The table below lists the formation energy, longitudinal speed of sound and transverse speed of sound of 9 crystals that contain nitrogen, all calculated with PET-OMat-S in UPET.

```json
[
  {"crystal": "Sc2ZrN3 (Immm)", "formation energy (eV/atom)": -1.966, "longitudinal speed of sound (km/s)": 8.862, "transverse speed of sound (km/s)": 5.40},
  {"crystal": "HfTiN2 (P2/m)", "formation energy (eV/atom)": -1.784, "longitudinal speed of sound (km/s)": 6.715, "transverse speed of sound (km/s)": 3.81},
  {"crystal": "Y3Sc3InN7 (R3m)", "formation energy (eV/atom)": -1.534, "longitudinal speed of sound (km/s)": 7.506, "transverse speed of sound (km/s)": 4.45},
  {"crystal": "TiNbN2 (P2/m)", "formation energy (eV/atom)": -1.356, "longitudinal speed of sound (km/s)": 7.951, "transverse speed of sound (km/s)": 4.19},
  {"crystal": "TaNbN2 (Pbcm)", "formation energy (eV/atom)": -1.091, "longitudinal speed of sound (km/s)": 7.038, "transverse speed of sound (km/s)": 3.91},
  {"crystal": "Nb3CN2 (P-6m2)", "formation energy (eV/atom)": -0.870, "longitudinal speed of sound (km/s)": 8.345, "transverse speed of sound (km/s)": 4.87},
  {"crystal": "Nb2WCN2 (Amm2)", "formation energy (eV/atom)": -0.739, "longitudinal speed of sound (km/s)": 7.788, "transverse speed of sound (km/s)": 4.63},
  {"crystal": "Al2Ga3InN6 (Cm)", "formation energy (eV/atom)": -0.703, "longitudinal speed of sound (km/s)": 7.460, "transverse speed of sound (km/s)": 4.31},
  {"crystal": "Y2Ga9InN12 (P1)", "formation energy (eV/atom)": -0.562, "longitudinal speed of sound (km/s)": 6.377, "transverse speed of sound (km/s)": 3.44}
]
```

Where the transverse speed of sound is higher, the longitudinal speed of sound tends to be higher too. Compare Y3Sc3InN7 with TiNbN2. The transverse speed of sound is higher for Y3Sc3InN7, 4.45 km/s against 4.19 km/s, and still the longitudinal speed of sound of Y3Sc3InN7 is lower: 7.506 km/s against 7.951 km/s. The transverse speed of sound ranges from 3.44 km/s for Y2Ga9InN12 up to 5.40 km/s for Sc2ZrN3. Such calculations cannot tell whether all of these crystals can be made. A few of them exist only on paper.